Data set on crystals of space group P6_3mc: volume per atom and elastic constant C12

Calculated values of volume per atom and elastic constant C12 are given for 13 crystals of space group P6_3mc. All calculations were carried out in the unnamed code at the PBEsol level.

| crystal | volume per atom (Å³) | C12 (GPa) |
|---|---|---|
| WSiC2 | 11.53 | 154 |
| AlGa2N3 | 11.07 | 131 |
| HfNiGe | 15.22 | 125 |
| ZrNiGe | 15.52 | 117 |
| Zn2CdS3 | 20.94 | 53 |
| SrNiO3 | 11.84 | 52 |
| NaHgP | 25.27 | 48 |
| Zn2CdSe3 | 24.20 | 45 |
| AlGaInAs3 | 24.48 | 45 |
| ZnHgSe2 | 25.45 | 44 |
| Ga2InAs3 | 24.47 | 42 |
| HgZnTe2 | 31.11 | 35 |
| Zn2CdTe3 | 29.92 | 34 |

The smallest volume per atom was calculated for AlGa2N3, 11.07 Å³, whereas HgZnTe2 reaches the largest volume per atom in the set, 31.11 Å³. In general, the volume per atom is smaller where the elastic constant C12 is higher.

A counterexample is ZrNiGe, whose elastic constant C12 (117 GPa) is higher than that of SrNiO3 (52 GPa) but whose volume per atom (15.52 Å³) is larger than the value for SrNiO3 (11.84 Å³). Separating the 5 crystals that contain zinc from the others gives mean volumes per atom of 26.32 Å³ and 17.43 Å³, respectively.